# Density of states near the Fermi level, work function and mean nearest-neighbour distance of films that contain silver

The table below lists 7 films that contain silver with their density of states near the Fermi level, work function and mean nearest-neighbour distance, all calculated with r2SCAN in VASP 6.6.1.

```
crystal        crystal structure    film  DOS within 0.2 eV of the Fermi level (states/eV per atom)  work function (eV)  mean nearest-neighbour distance (Å)
ZrAg(110)                 P4/nmm   7.3 Å                                                      0.857                 4.1                               2.8682
Cu2Ag(11-20)               P-3m1   6.7 Å                                                      0.292                 4.2                               2.4947
AlCuAg2(010)                  Cm   4.4 Å                                                      0.518                 4.3                               2.6125
CuAg(001)                 P4/nmm  14.3 Å                                                      0.292                 4.3                               2.5911
InNiAg(11-20)               P3m1   4.4 Å                                                      0.607                 4.4                               2.6086
CuAgSn(001)               I4/mmm  18.9 Å                                                      0.301                 4.4                               2.7119
AgW3(010)                   Immm   6.6 Å                                                      0.922                 5.0                               2.6904
```

There is a tendency for the density of states near the Fermi level to be higher where the mean nearest-neighbour distance is larger. CuAgSn(001) has a larger mean nearest-neighbour distance than InNiAg(11-20) (2.7119 Å vs. 2.6086 Å), yet the density of states near the Fermi level of CuAgSn(001) is lower: 0.301 states/eV per atom vs. 0.607 states/eV per atom.